Calculated density of states near the Fermi level and volume per atom for crystals of three elements

The density of states near the Fermi level and volume per atom given below were computed for 13 crystals of three elements at the PBEsol level, with VASP 6.6.1 used for all runs.

\begin{tabular}{lrrr}
\hline
crystal & structure & DOS within 0.2 eV of the Fermi level (states/eV per atom) & volume per atom (Å³) \\
\hline
BaPtSb & P-6m2 & 0.7 & 29.028 \\
BeTe4S & I-4 & 0.2 & 26.814 \\
Sb2CS & P6\_3/mmc & 0.3 & 18.475 \\
ZnHgS2 & P4/mmm & 0.3 & 18.354 \\
Li6CoPb2 & P-62m & 0.7 & 17.979 \\
CrNiSb & half-Heusler & 0.6 & 16.258 \\
Sr2IrO4 & I4/mmm & 0.5 & 13.704 \\
Ni2RuGe & Heusler & 1.2 & 12.018 \\
SrRuO3 & P4/mbm & 0.5 & 11.947 \\
Co4Ni5Pd & P4/m & 1.4 & 10.973 \\
CoNiCu & P3m1 & 1.1 & 10.681 \\
HfW3N4 & C2/m & 0.4 & 10.311 \\
Al2CuB6 & C2/m & 0.2 & 8.388 \\
\hline
\end{tabular}

No clear relation between density of states near the Fermi level and volume per atom is seen in this table. A mean volume per atom of 21.254 Å³ is obtained for the 3 crystals that contain antimony, compared with 14.117 Å³ for the others. The largest volume per atom in the table is found for BaPtSb (29.028 Å³), and the smallest volume per atom for Al2CuB6 (8.388 Å³).